A table of lattice parameter a and Young's modulus for crystals of the CdI2 type

The table below collects the lattice parameter a and Young's modulus for 7 crystals of the CdI2 type, computed with vdW-DF-C09 in SIESTA 5.4.2.

| crystal | a (Å) | Young's modulus (GPa) |
|---|---|---|
| VS2 | 3.155 | 104 |
| TiS2 | 3.366 | 86 |
| HfS2 | 3.591 | 79 |
| ZrS2 | 3.627 | 77 |
| SnS2 | 3.695 | 65 |
| PtSe2 | 3.759 | 85 |
| PtTe2 | 4.046 | 77 |

If we look down the lattice parameter a column, PtTe2 has the largest lattice parameter a, 4.046 Å, while VS2 has the smallest lattice parameter a, 3.155 Å. Most of the time, the crystal with the higher Young's modulus is the one with the smaller lattice parameter a. One exception is PtSe2 against ZrS2: PtSe2 has the higher Young's modulus (85 GPa against 77 GPa), yet its lattice parameter a is larger, 3.759 Å against 3.627 Å. Swap one element for the next one down its group, keep the rest, and the lattice parameter a neither rises nor falls all the way: TiS2 3.366 Å, ZrS2 3.627 Å, HfS2 3.591 Å.